Calculations with revTPSS, performed in VASP, provide the density of states near the Fermi level and Fermi velocity of the 13 crystals of three elements gathered in the following table. The geometries were taken from an earlier relaxation with PBEsol. The mean atomic mass is not a result of the calculations but follows directly from the chemical formula.

| crystal | structure | DOS within 0.2 eV of the Fermi level (states/eV per atom) | mean Fermi velocity (×10⁵ m/s) | mean atomic mass (u) |
|---|---|---|---|---|
| VMoN2 | P-3m1 | 0.5 | 4.960 | 43.73 |
| Ti2NiSi | I-4m2 | 1.0 | 2.162 | 45.63 |
| Ni2PBr | P3m1 | 0.9 | 2.644 | 57.07 |
| LiGa2Pd | Heusler | 0.2 | 10.818 | 63.20 |
| Ni2PI | P3m1 | 1.0 | 2.570 | 68.81 |
| ZrCu2Pd | P4/mmm | 0.8 | 3.548 | 81.18 |
| Nb2SnS | Imm2 | 0.4 | 3.503 | 84.15 |
| Cu2AgSn | F-43m | 0.2 | 12.330 | 88.42 |
| Nb2CuAg | P4mm | 0.9 | 3.568 | 89.31 |
| Co2NiPt | P3m1 | 0.8 | 3.766 | 92.91 |
| YPd2Sn | Heusler | 0.5 | 5.067 | 105.11 |
| Nb2PbS | Imm2 | 0.7 | 2.751 | 106.27 |
| TaNbMo2 | Cmmm | 0.7 | 6.300 | 116.44 |

- A higher density of states near the Fermi level generally goes along with a lower Fermi velocity in this set.
- Not every pair follows this pattern. Although TaNbMo2 has a higher density of states near the Fermi level than Nb2SnS, 0.7 states/eV per atom versus 0.4 states/eV per atom, its Fermi velocity of 6.300 ×10⁵ m/s is higher than that of Nb2SnS, which is 3.503 ×10⁵ m/s.
- For the 4 entries that contain nickel, the mean Fermi velocity comes to 2.785 ×10⁵ m/s. The other entries average 5.872 ×10⁵ m/s.